Below are the electron affinity, minimum direct gap and ionisation energy of 8 films with (110) faces. They were calculated with CP2K, using LDA. These calculations started from structures that had already been relaxed with HSE06.

```
crystal        crystal structure    film  electron affinity (eV)  minimum direct gap (eV)  ionisation energy (eV)
SnO2(110)                   Pbcn  11.0 Å                    6.51                      1.0                   7.501
Bi2SeO6(110)                Ccce   8.0 Å                    4.42                      2.5                   6.933
HC2N3(110)                Cmc2_1   3.9 Å                    4.07                      2.8                   6.730
MgHgTe2(110)               I-42d  13.7 Å                    4.29                      1.2                   5.513
HgZnTe2(110)               I-42d  11.1 Å                    4.18                      1.0                   5.167
GaAlSb2(110)               I-42d  13.0 Å                    4.17                      1.0                   4.812
GeSn4Te5(110)                 I4  13.9 Å                    3.91                      0.9                   4.782
La2SeNF(110)                C2/m  11.4 Å                    2.81                      2.0                   4.710
```

- The calculated ionisation energy was highest for SnO2(110) (7.501 eV) and lowest for La2SeNF(110) (4.710 eV).
- As a tendency, the electron affinity was larger for crystals with a higher ionisation energy.
- HC2N3(110) was an exception when compared with HgZnTe2(110). Its ionisation energy was higher, 6.730 eV against 5.167 eV, and yet its electron affinity was smaller, 4.07 eV against 4.18 eV.
- Of the entries, 3 contain tellurium. Their mean ionisation energy was 5.154 eV, compared with 6.137 eV for the others.